**Band gap and mean nearest-neighbour distance of crystals that contain strontium**

I used VASP 6.6.1 with PBEsol to calculate the band gap and mean nearest-neighbour distance of 11 crystals that contain strontium, and the table lists the results. Measured band gaps are usually larger than those calculated with PBEsol.

```
crystal        structure  band gap (eV)  mean nearest-neighbour distance (Å)
Sr2TaAlTe6          C2/m           0.00                                2.854
SrCaSn2Se6         Fm-3m           0.00                                2.831
Sr4Ti2TaNbO12     I4/mmm           0.00                                2.123
SrCd4Ir             Pmma           0.00                                2.782
SrZrCo2O6         P4/mmm           0.00                                1.983
Sr2Cu3O5            Immm           0.00                                2.071
SrZn2AsP            P3m1           0.53                                2.592
Sr2SO             P4/mmm           2.08                                2.818
Sr4TiSnO8           C2/m           3.28                                2.108
Sr2YTaO6            I4/m           3.85                                2.132
SrCl2              P-62m           4.65                                2.972
```

In this table, the mean nearest-neighbour distance and the band gap show no clear relation to each other. A similar mean nearest-neighbour distance need not mean a similar band gap. SrCaSn2Se6 and Sr2SO have mean nearest-neighbour distances of 2.831 Å and 2.818 Å, but band gaps of 0.00 eV and 2.08 eV.